## Point defects in crystals that contain vanadium: maximum atomic spin moment and density of states near the Fermi level

We calculated the maximum atomic spin moment and density of states near the Fermi level of 18 point defects in crystals that contain vanadium with PBE+D3(BJ), using VASP. The results are listed below.

```
crystal   crystal structure                                                                defect  max. spin moment of an atom (μB)  DOS within 0.4 eV of the Fermi level (states/eV per atom)
VWTe2S2               P-6m2                                                              12.5% Sb                              0.38                                                        0.5
VGaTe4                 P2/m                                          Ga vacancy, cell of 23 atoms                              0.93                                                        0.6
VS2               CdI2 type                                                              12.5% Sb                              0.70                                                        0.6
VMoS4                 P-6m2                                    S-on-Mo antisite, cell of 24 atoms                              0.70                                                        0.4
TaVS4                 P-6m2                                            Sb-doped, cell of 24 atoms                              0.81                                                        0.5
VCrS4                 P-6m2                             S vacancy (next to 3 V), cell of 23 atoms                              0.00                                                        0.3
HfVS4                 P-3m1                                            Nb-doped, cell of 24 atoms                              1.08                                                        0.5
VMoTe2S2               P3m1                           Te vacancy (next to 3 Mo), cell of 23 atoms                              0.70                                                        0.5
VWS4                  P-6m2                                             I-doped, cell of 24 atoms                              0.30                                                        0.3
VSeS                 P6_3mc                                            Cl-doped, cell of 24 atoms                              0.68                                                        0.6
VWSeS3                 P3m1                                            Cr-doped, cell of 24 atoms                              1.07                                                        0.3
VPBr                 P6_3mc                                            Se-doped, cell of 24 atoms                              0.51                                                        0.6
VSnS4                  P2/m                                            Sb-doped, cell of 24 atoms                              0.94                                                        0.5
ZrVS4                 P-6m2    Cl-doped, +1% biaxial strain in the (0001) plane, cell of 24 atoms                              0.80                                                        0.5
VSbS4                 P-6m2                                            Ge-doped, cell of 24 atoms                              0.55                                                        0.5
VMoSe2S2              P-6m2  Sc-doped, +2.4% biaxial strain in the (0001) plane, cell of 24 atoms                              0.89                                                        0.5
TiVSe2S2               P3m1                                                                25% Cl                              0.86                                                        0.4
NbVSe4                P-6m2                                           V vacancy, cell of 23 atoms                              0.00                                                        0.7
```

Knowing the density of states near the Fermi level of a crystal in this table tells little about its maximum atomic spin moment.